Films with (0001) faces: density of states near the Fermi level and work function

This table gives the density of states near the Fermi level and work function of 13 films with (0001) faces as calculated with PBE in VASP. Before these calculations, the crystal structures had been relaxed with PBEsol.

```
crystal,crystal structure,film,DOS within 0.2 eV of the Fermi level (states/eV per atom),work function (eV)
Ti(0001),hcp,4.6 Å,2.0,4.25
TaSiGe(0001),–,"9 Å, Si at the surface",0.8,4.34
Pd(0001),P6_3/mmc,11.3 Å,2.2,5.25
Co(0001),P6_3/mmc,9.9 Å,1.1,5.07
Ni3S2(0001),R32,4.7 Å,1.3,5.28
TiTa2(0001),P-3m1,11.3 Å,1.6,3.77
Ti3Sn(0001),P6_3/mmc,4.7 Å,2.0,4.25
Ti2O3(0001),R-3c,6.9 Å,1.2,3.16
SnPb3(0001),P6_3/mmc,14.1 Å,0.7,3.68
TaGe2(0001),P6_222,9.0 Å,0.8,4.30
Ti9Ga2In(0001),–,"7 Å, Ga at the surface",1.4,4.22
Hf2Ti9In(0001),–,"7 Å, Hf at the surface",1.7,4.25
GaRu3(0001),P6_3/mmc,10.8 Å,1.3,4.73
```

The largest work function in this set belongs to Ni3S2(0001) (5.28 eV) and the smallest to Ti2O3(0001) (3.16 eV). The density of states near the Fermi level and the work function show no clear relation in this table.